Calculated band gaps for crystals that contain gallium

The values in this table are band gaps for 9 crystals that contain gallium, calculated in VASP 6.6.1 at the r2SCAN+rVV10 level. For the structures themselves, a relaxation with PBEsol was done first, and these calculations start from it. The mean atomic mass column comes from the chemical formula alone, not from the calculations.

| crystal | band gap (eV) | mean atomic mass (u) |
|---|---|---|
| Al5GaSb6 (Pm) | 1.173 | 77.9 |
| GaPd2 (Pnma) | 0.000 | 94.2 |
| LuAl2GaO6 (Cm) | 3.946 | 39.5 |
| AlGa4As5 (I-4) | 1.183 | 68.0 |
| Al2GaInO6 (R3) | 3.762 | 33.5 |
| Cr2GaC (P6_3/mmc) | 0.000 | 46.4 |
| Al5Ga2InSb2As6 (Pm) | 1.040 | 67.6 |
| Al2GaInN4 (Cm) | 2.139 | 36.8 |
| Ga5As2P3 (Cm) | 1.642 | 59.1 |

Among the crystals, 6 contain aluminium. Their average band gap is 2.207 eV, against 0.547 eV for the rest of the table. If you compare mean atomic masses and band gaps, the crystals with the higher mean atomic masses mostly have the smaller band gaps. An example that does not fit is AlGa4As5 against Cr2GaC: 68.0 u against 46.4 u in mean atomic mass, but 1.183 eV against 0.000 eV in band gap, so the band gap of AlGa4As5 is larger.